Below are 9 point defects in crystals that contain tin with their defect formation energy and maximum gap near the Fermi level. The values come from calculations with PBEsol, run in GPAW.

```
crystal     crystal structure                                                       defect  defect formation energy (eV)  max. gap near the Fermi level (eV)
Si2SnO6                    C2                    O vacancy (site 2 of 3), cell of 35 atoms                         5.138                                2.85
MgSnO3                    R-3                                 Mg vacancy, cell of 39 atoms                         9.425                                2.57
Si5SnC6                    Cm                   Si vacancy (site 3 of 5), cell of 23 atoms                         6.802                                2.06
Si2Ge3SnN8               Imm2                   Ge vacancy (6-fold site), cell of 27 atoms                         7.849                                1.64
SiGeSn2C4               P-4m2                          Sn-on-Si antisite, cell of 32 atoms                         1.831                                1.26
Ti2MnSnO6                  R3                          Mn-on-Sn antisite, cell of 40 atoms                        -0.138                                0.99
SiGe2Sn3N8                 Pm                    N vacancy (site 2 of 8), cell of 27 atoms                         1.083                                0.62
PtSnSe4                     –  Se vacancy (next to 1 Pt and 2 Sn), sheet, cell of 35 atoms                         1.518                                0.54
SnSeS                     R3m             S-on-Sn antisite (site 1 of 2), cell of 24 atoms                         2.371                                0.40
```

Of these crystals, the Mg vacancy in MgSnO3 has the highest defect formation energy, at 9.425 eV. The Mn-on-Sn antisite in Ti2MnSnO6 has the lowest defect formation energy, at -0.138 eV. Crystals with a higher defect formation energy mostly have a larger maximum gap near the Fermi level too. Compare the S-on-Sn antisite in SnSeS and the Mn-on-Sn antisite in Ti2MnSnO6. The defect formation energy is higher for the S-on-Sn antisite in SnSeS (2.371 eV) than for the Mn-on-Sn antisite in Ti2MnSnO6 (-0.138 eV). The maximum gap near the Fermi level is smaller for the S-on-Sn antisite in SnSeS (0.40 eV) than for the Mn-on-Sn antisite in Ti2MnSnO6 (0.99 eV). Defect energies are for neutral defects. Atoms are taken from or given to the pure elements.